**Surface energy, electron affinity, minimum direct gap and ionisation energy of films that contain silver**

We calculate the surface energy, electron affinity, minimum direct gap and ionisation energy of 10 films that contain silver with PBEsol, using VASP 6.6.1, and collect the results below.

| crystal | crystal structure | film | surface energy (J/m²) | electron affinity (eV) | minimum direct gap (eV) | ionisation energy (eV) |
|---|---|---|---|---|---|---|
| CuAgSnSe3(010) | Cm | 6.2 Å | 0.36 | 4.9 | 0.21 | 5.063 |
| AgInTe2(11-20) | R3m | 6.6 Å | 0.25 | 4.6 | 0.56 | 4.699 |
| AgAsPI(110) | Pmm2 | 5.5 Å | 0.10 | 4.5 | 0.34 | 4.817 |
| AgHF2(11-20) | R-3m | 7.4 Å | 0.18 | 4.2 | 1.84 | 6.006 |
| GaAgAsBr(010) | Cc | 8.3 Å | 0.20 | 3.9 | 1.12 | 5.070 |
| ScAgS2(11-20) | R3m | 3.7 Å | 0.46 | 3.9 | 2.05 | 5.861 |
| TaNbAg2O6(11-20) | R-3 | 10.9 Å | 0.78 | 3.9 | 1.79 | 5.662 |
| ZnInAgTe3(010) | Cm | 8.9 Å | 0.28 | 3.9 | 1.18 | 5.070 |
| KAgO2(010) | P2_1/c | 7.4 Å | 0.72 | 3.8 | 0.32 | 4.071 |
| RbHfAgTe3(010) | P2_1/m | 12.5 Å | 0.34 | 3.7 | 0.96 | 4.687 |

In general, where the minimum direct gap is larger, the ionisation energy is higher too. One exception is RbHfAgTe3(010) compared with CuAgSnSe3(010). Its minimum direct gap is larger (0.96 eV against 0.21 eV), while its ionisation energy is lower (4.687 eV against 5.063 eV). The minimum direct gap ranges from 0.21 eV for CuAgSnSe3(010) up to 2.05 eV for ScAgS2(11-20).